Computed defect formation energy and gap between filled and empty levels for a set of point defects in crystals that contain selenium

This table contains calculated defect formation energy and gap between filled and empty levels for 11 point defects in crystals that contain selenium. Method: PBEsol. Code: VASP.

```json
[
  {"crystal": "PdSeS", "crystal structure": "Pca2_1", "defect": "Pd interstitial, cell of 25 atoms", "defect formation energy (eV)": 0.617, "gap between filled and empty levels (eV)": 0.000},
  {"crystal": "Mg2Zn4Te3Se3", "crystal structure": "P3m1", "defect": "Mg interstitial, cell of 37 atoms", "defect formation energy (eV)": 0.953, "gap between filled and empty levels (eV)": 0.365},
  {"crystal": "Pb5SeS4", "crystal structure": "R-3m", "defect": "S vacancy (site 2 of 2), cell of 29 atoms", "defect formation energy (eV)": 2.074, "gap between filled and empty levels (eV)": 0.190},
  {"crystal": "CdCu2SnSe4", "crystal structure": "I-42m", "defect": "Cd-on-Sn antisite, cell of 32 atoms", "defect formation energy (eV)": 0.456, "gap between filled and empty levels (eV)": 0.000},
  {"crystal": "Mg3Zn3Se5O", "crystal structure": "R3", "defect": "Se vacancy (site 2 of 3), cell of 23 atoms", "defect formation energy (eV)": 3.112, "gap between filled and empty levels (eV)": 1.673},
  {"crystal": "Na2SeO3", "crystal structure": "P321", "defect": "Na vacancy (site 2 of 3), cell of 35 atoms", "defect formation energy (eV)": 4.073, "gap between filled and empty levels (eV)": 0.019},
  {"crystal": "Zn2SeS", "crystal structure": "R3m", "defect": "Se vacancy, cell of 27 atoms", "defect formation energy (eV)": 3.098, "gap between filled and empty levels (eV)": 2.078},
  {"crystal": "Rb4TiSe4", "crystal structure": "P-43m", "defect": "Rb vacancy, cell of 35 atoms", "defect formation energy (eV)": 2.903, "gap between filled and empty levels (eV)": 0.000},
  {"crystal": "Ge2SeS", "crystal structure": "–", "defect": "S-on-Se antisite, sheet, cell of 36 atoms", "defect formation energy (eV)": -0.152, "gap between filled and empty levels (eV)": 1.062},
  {"crystal": "Bi5SbTe8Se", "crystal structure": "–", "defect": "Se-on-Te antisite (site 2 of 8), sheet, cell of 30 atoms", "defect formation energy (eV)": -0.141, "gap between filled and empty levels (eV)": 0.664},
  {"crystal": "Zn3Cd3Te4Se2", "crystal structure": "P3m1", "defect": "Se vacancy (next to 3 Cd and 1 Zn), cell of 35 atoms", "defect formation energy (eV)": 2.778, "gap between filled and empty levels (eV)": 0.379}
]
```

Within the table, the 4 crystals that contain zinc show a mean gap between filled and empty levels of 1.124 eV, compared with 0.276 eV for those that do not. Sorting by gap between filled and empty levels does not bring the values of defect formation energy into any recognizable order.

All defects are taken as neutral, and their energies are for atoms exchanged with the pure elements.